# Crystals with the half-Heusler structure: densities of states near the Fermi level

This entry holds the densities of states near the Fermi level of 7 crystals with the half-Heusler structure, as calculated with LDA in ABINIT 10.8.3. Structural relaxation was done beforehand with PBEsol. The mean atomic mass is not a calculated result. It follows directly from the formula.

| crystal | mean atomic mass (u) | DOS within 0.2 eV of the Fermi level (states/eV per atom) |
|---|---|---|
| CoNiSi | 48.6 | 1.5 |
| ZnCuP | 53.3 | 0.1 |
| NiMoSi | 60.9 | 1.5 |
| LiInGe | 64.8 | 0.0 |
| LiInSn | 80.2 | 0.1 |
| TaNiSi | 89.2 | 0.7 |
| InAgSn | 113.8 | 0.3 |

Mean atomic mass and density of states near the Fermi level do not appear to be connected in any clear way here.